Crystals that contain arsenic: calculated estimated Vickers hardness, elastic constant C12 and formation energy

The table that follows reports the estimated Vickers hardness, elastic constant C12 and formation energy of 7 crystals that contain arsenic, each calculated with PBEsol in VASP.

| crystal | structure | estimated Vickers hardness (GPa) | C12 (GPa) | formation energy (eV/atom) |
|---|---|---|---|---|
| Al4As3P | P-4m2 | 6.18 | 31.8 | -0.46 |
| Al3InAs4 | P-43m | 5.36 | 52.0 | -0.37 |
| AlIn2AsN2 | I-4m2 | 4.38 | 93.5 | -0.28 |
| In5As2P3 | R3m | 4.50 | 42.3 | -0.19 |
| Al2BAs2P | I-4m2 | 8.10 | 31.9 | -0.18 |
| B4AsPN2 | P-42m | 29.33 | 108.4 | -0.18 |
| In4SbAsP2 | P-4m2 | 3.92 | 29.3 | -0.14 |

The highest formation energy in the table belongs to In4SbAsP2 (-0.14 eV/atom), and the lowest belongs to Al4As3P (-0.46 eV/atom). No clear connection between the elastic constant C12 and the formation energy emerges from these values. The mean formation energy is -0.32 eV/atom among the 4 crystals that contain aluminium and -0.17 eV/atom among the rest. With an almost equal elastic constant C12, 31.8 GPa for Al4As3P and 31.9 GPa for Al2BAs2P, the two crystals still differ clearly in their formation energy: -0.46 eV/atom against -0.18 eV/atom.